Defect formation energy and maximum shift of a host atom in a set of point defects in crystals that contain barium

The table below lists the defect formation energy and maximum shift of a host atom of 10 point defects in crystals that contain barium, all calculated with PBEsol in VASP 6.6.1.

```
crystal     crystal structure                                     defect  defect formation energy (eV)  max. shift of a host atom (Å)
BaCaGa4O8                Imm2               Ga vacancy, cell of 27 atoms                          9.67                           0.27
Ba2CdWO6                Fm-3m               Ba vacancy, cell of 29 atoms                          8.85                           0.14
Ba2SrHf3O9               Cmmm  O vacancy (site 3 of 4), cell of 29 atoms                          6.75                           0.25
BaAl9Fe2               P6/mmm          Al interstitial, cell of 25 atoms                          1.38                           1.10
BaRu2As2               I4/mmm               Ru vacancy, cell of 24 atoms                          1.16                           0.17
BaMg4Si3               P4/mmm           H interstitial, cell of 33 atoms                          0.54                           0.09
Ba2N                     R-3m                N vacancy, cell of 35 atoms                          0.52                           0.16
BaSrTiO4                 I4mm        Ba-on-Sr antisite, cell of 35 atoms                          0.31                           0.08
BaAlAgH6                F-43m               Ag vacancy, cell of 35 atoms                          0.00                           0.15
Ba3Sc2HfO9              P-3m1        Hf-on-Sc antisite, cell of 30 atoms                         −3.09                           0.04
```

The maximum shift of a host atom spans from 0.04 Å for the Hf-on-Sc antisite in Ba3Sc2HfO9 up to 1.10 Å for the Al interstitial in BaAl9Fe2. As a rule, though not a strict one, the crystals with a higher defect formation energy are also those with a larger maximum shift of a host atom. The Ba vacancy in Ba2CdWO6 does not fit this tendency: its defect formation energy is higher than that of the Ru vacancy in BaRu2As2 (8.85 eV against 1.16 eV), yet its maximum shift of a host atom is smaller (0.14 Å against 0.17 Å). We see the same kind of departure with the H interstitial in BaMg4Si3 and the Ag vacancy in BaAlAgH6. Here the defect formation energy is higher for the H interstitial in BaMg4Si3 (0.54 eV) than for the Ag vacancy in BaAlAgH6 (0.00 eV), and still the maximum shift of a host atom of the H interstitial in BaMg4Si3 is smaller, at 0.09 Å as opposed to 0.15 Å for the Ag vacancy in BaAlAgH6. The defects are neutral, and their energies refer to atoms exchanged with the pure elements.